Crystals of three elements and their density and volume per atom

We calculated the density and volume per atom of 7 crystals of three elements with PBE, using VASP, and the results are collected in the table. The mean atomic mass comes straight from the formula and is not an outcome of the calculations.

\begin{tabular}{lrrr}
\hline
crystal & density (g/cm³) & mean atomic mass (u) & volume per atom (Å³) \\
\hline
Be3CdTe4 (I-42m) & 5.2 & 81 & 25.74 \\
AlGa3Sb2 (P3m1) & 5.6 & 80 & 23.64 \\
HfAg2Sn2 (I4/mmm) & 9.2 & 126 & 22.73 \\
KCd2Os3 (P6/mmm) & 11.6 & 139 & 19.87 \\
Be3Se2S (I4/mmm) & 3.1 & 36 & 19.64 \\
Al3NiPd2 (P-3m1) & 7.1 & 59 & 13.80 \\
MgZn5O6 (Cmmm) & 6.1 & 37 & 10.07 \\
\hline
\end{tabular}

The density spans from 3.1 g/cm³ for Be3Se2S up to 11.6 g/cm³ for KCd2Os3. On the whole, crystals with a higher mean atomic mass also have a higher density, though the pattern is not without exceptions.

Be3CdTe4 does not fit this tendency: its mean atomic mass is higher than that of Al3NiPd2 (81 u against 59 u), yet its density is lower (5.2 g/cm³ against 7.1 g/cm³). Density is the mean atomic mass over the volume per atom. The atoms of Be3CdTe4 are heavier than those of Al3NiPd2, but the volume per atom is larger by more, 25.74 Å³ against 13.80 Å³, and so Be3CdTe4 ends up less dense.